We start from a table of 15 point defects in crystals that contain tin. The columns give the change in volume per atom and distance to the site's neighbours, which were obtained from PBEsol calculations run in VASP.

```
crystal,crystal structure,defect,change in volume (%),mean distance to neighbours (Å)
Si3Ge3Sn4,Imm2,25% As,-3.0,2.502
HfSn3O8,P2/m,"Ga-doped, cell of 24 atoms",-1.6,2.011
Ge2SnSe2S,P3m1,"P-doped, cell of 24 atoms",-1.5,2.721
SnPbTe2,Pmma,12.5% In,-0.7,3.217
Sn2Sb2Te5,Cm,"Bi-doped, cell of 36 atoms",-0.7,3.122
Si4SnC5,P3m1,"N-doped, cell of 40 atoms",-0.5,1.958
SiGe5Sn2,P3m1,5% Ga,-0.4,2.511
SnPb4S5,I4/mmm,25% Bi,-0.1,2.914
In2AuSn2,Aea2,16.7% Zn,0.0,2.838
CdCu2SnS4,I-42m,"Pb-doped, cell of 32 atoms",0.9,2.567
CuAuSn2,P-3m1,11.1% Hg,1.0,2.850
CdCu2SnTe4,I-42m,"Zn-doped, cell of 32 atoms",1.1,2.651
HfSnO4,Pmn2_1,12.5% N,1.4,2.142
TiSn3S8,R-3m,"Bi-doped, cell of 24 atoms",2.1,2.716
Si5Ge4Sn,R3m,25% Sb,5.3,2.617
```

If we sort by change in volume per atom, Si5Ge4Sn with 25% Sb comes out on top with 5.3 % and Si3Ge3Sn4 with 25% As ends up last with −3.0 %. In this set of crystals, knowing the distance to the site's neighbours tells us little about the change in volume per atom. The distance to the site's neighbours alone does not settle the change in volume per atom. For P-doped Ge2SnSe2S and Bi-doped TiSn3S8, the distance to the site's neighbours is 2.721 Å and 2.716 Å, nearly equal, but the change in volume per atom is −1.5 % and 2.1 %.